### Overview of the calculated mean nearest-neighbour distance and density of crystals of three elements

The table collects the calculated mean nearest-neighbour distance and density of 18 crystals of three elements, obtained with PBE as implemented in GPAW. The mean atomic mass is not a result of the calculations but follows directly from the chemical formula.

```
crystal            mean nearest-neighbour distance (Å)  density (g/cm³)  mean atomic mass (u)
Hf6GaPb (Pm-3)                                    2.84            12.99                168.48
BaAuBi (P6_3/mmc)                                 3.16             8.86                181.09
TaV5N6 (P-6m2)                                    2.09             7.89                 43.31
Al2Cu5Rh (R-3m)                                   2.50             7.63                 59.33
Hf3TiSi8 (C222)                                   2.61             7.08                 67.33
HfWSe8 (P422)                                     2.59             7.06                 99.41
Ti2MnMo (P2/m)                                    2.57             7.00                 61.66
TiSiGe (P2/c)                                     2.57             5.42                 49.53
CaZrAs2 (R-3m)                                    2.81             5.03                 70.29
Si3GeC4 (Pm-3m)                                   2.08             4.74                 25.62
LaAl3Cu (I4mm)                                    2.61             4.74                 56.68
Cs6BiSb (P4/mmm)                                  4.07             4.47                141.03
LaB5P (P4mm)                                      1.88             4.37                 31.99
SiPbB12 (P4/mmm)                                  1.88             4.16                 26.07
Mn3ZnF8 (P2/m)                                    2.11             3.97                 31.85
Si2Sb2O (I4/mmm)                                  2.09             3.83                 63.14
NaAsF6 (R-3)                                      1.89             3.15                 26.49
Si3SnS8 (C2)                                      2.17             2.55                 38.29
```

In most cases, the mean nearest-neighbour distance is larger where the mean atomic mass is higher. Counter to the trend, Si2Sb2O shows a mean nearest-neighbour distance of 2.09 Å, which is smaller than the 2.57 Å found for TiSiGe, even though Si2Sb2O has the higher mean atomic mass (63.14 u against 49.53 u).